## Computed change in volume per atom and substitution energy: molybdenum-doped crystals

Below are change in volume per atom and substitution energy of 10 molybdenum-doped crystals. All values were calculated with PET-MAD-S 1.6 in UPET 0.3.1.

| crystal | crystal structure | defect | change in volume (%) | substitution energy (eV) |
|---|---|---|---|---|
| Ti2NbN3 | I4/mmm | Mo-doped, cell of 30 atoms | −0.585 | 1.765 |
| TaNb2C3 | P-3m1 | Mo-doped, cell of 24 atoms | −0.883 | 1.539 |
| Li2NbBiO6 | R3 | Mo-doped, cell of 40 atoms | −1.067 | −5.728 |
| TiSi | Cmmm | Mo-doped, cell of 32 atoms | −0.088 | 0.992 |
| ZrTa2WC4 | Cmmm | Mo-doped, cell of 32 atoms | 0.015 | −0.258 |
| ZrHfCN | R3m | Mo-doped, cell of 28 atoms | −1.086 | 2.636 |
| TiN | rock salt | Mo-doped, cell of 32 atoms | 0.150 | 3.186 |
| WSiGe | I4mm | Mo-doped, cell of 27 atoms | −0.065 | −0.576 |
| TaV2 | cubic Laves | Mo-doped, cell of 24 atoms | −0.985 | 0.363 |
| TaNb2CN2 | P3m1 | Mo-doped, cell of 24 atoms | −0.677 | 1.556 |

No clear trend links the substitution energy to the change in volume per atom in these crystals. The 4 crystals that contain nitrogen have a mean substitution energy of 2.286 eV, the others one of −0.611 eV. The highest substitution energy belongs to Mo-doped TiN (3.186 eV), the lowest to Mo-doped Li2NbBiO6 (−5.728 eV).